Results for crystals of space group Fd-3m: volume per atom, density and minimum direct gap

Using VASP 6.6.1 and r2SCAN, we obtained the volume per atom, density and minimum direct gap of 11 crystals of space group Fd-3m, listed in the table that follows. The mean atomic mass needs no calculation beyond the formula of each crystal.

| crystal | volume per atom (Å³) | density (g/cm³) | mean atomic mass (u) | minimum direct gap (eV) |
|---|---|---|---|---|
| SiO2 | 16.90 | 1.967 | 20 | 6.0 |
| WN2 | 25.77 | 4.551 | 71 | 0.9 |
| CsAlO2 | 16.77 | 4.749 | 48 | 5.4 |
| Sc2Zr2O7 | 12.12 | 4.786 | 35 | 2.4 |
| LiTaO3 | 13.77 | 5.688 | 47 | 3.6 |
| NaTaO3 | 14.12 | 5.924 | 50 | 3.6 |
| KTaO3 | 14.86 | 5.989 | 54 | 4.2 |
| Yb2Ti2O7 | 11.31 | 7.389 | 50 | 3.1 |
| Y2Hf2O7 | 12.91 | 7.561 | 59 | 3.9 |
| Si2Bi2O7 | 10.95 | 8.078 | 53 | 3.9 |
| Hf2Sb2O7 | 13.29 | 8.091 | 65 | 2.6 |

On the whole, the volume per atom falls as the density rises. One departure concerns KTaO3 and Sc2Zr2O7. With 5.989 g/cm³, KTaO3 has a higher density than Sc2Zr2O7 with 4.786 g/cm³, but its volume per atom is larger: 14.86 Å³ compared with 12.12 Å³. KTaO3 takes up more volume per atom than Sc2Zr2O7, yet it is denser. The reason is the mean atomic mass, which is 54 u for KTaO3 and 35 u for Sc2Zr2O7. The density grows steadily along LiTaO3 5.688 g/cm³, NaTaO3 5.924 g/cm³, KTaO3 5.989 g/cm³, as one element is replaced by the next one down its group. Hf2Sb2O7 has the highest density in the table, at 8.091 g/cm³, and SiO2 has the lowest density, at 1.967 g/cm³.